Poisson's ratio, Young's modulus and mean nearest-neighbour distance in a set of crystals of four elements

For 6 crystals of four elements, the Poisson's ratio, Young's modulus and mean nearest-neighbour distance were calculated with vdW-DF3-opt1 using Quantum ESPRESSO, and the results are collected in the table below.

```
crystal	Poisson's ratio	Young's modulus (GPa)	mean nearest-neighbour distance (Å)
SrMg2AsP (P3m1)	0.203	97.5	2.7270
CaMg2AsP (P3m1)	0.209	100.1	2.6792
Ba2TiSnO6 (Fm-3m)	0.237	258.9	2.1650
LaMgNO (P4/mmm)	0.259	182.4	2.3382
TiMnIrGe (F-43m)	0.312	268.0	2.5784
HfMnIrGe (F-43m)	0.351	193.8	2.6627
```

As a rule, though not without exceptions, the crystals with a higher Young's modulus are also those with a higher Poisson's ratio. An exception is Ba2TiSnO6 compared with LaMgNO: although the Young's modulus of Ba2TiSnO6 is higher (258.9 GPa against 182.4 GPa), its Poisson's ratio is lower (0.237 against 0.259). Averaged over the 3 crystals that contain magnesium, the Young's modulus is 126.7 GPa. For the remaining crystals the average is 240.2 GPa.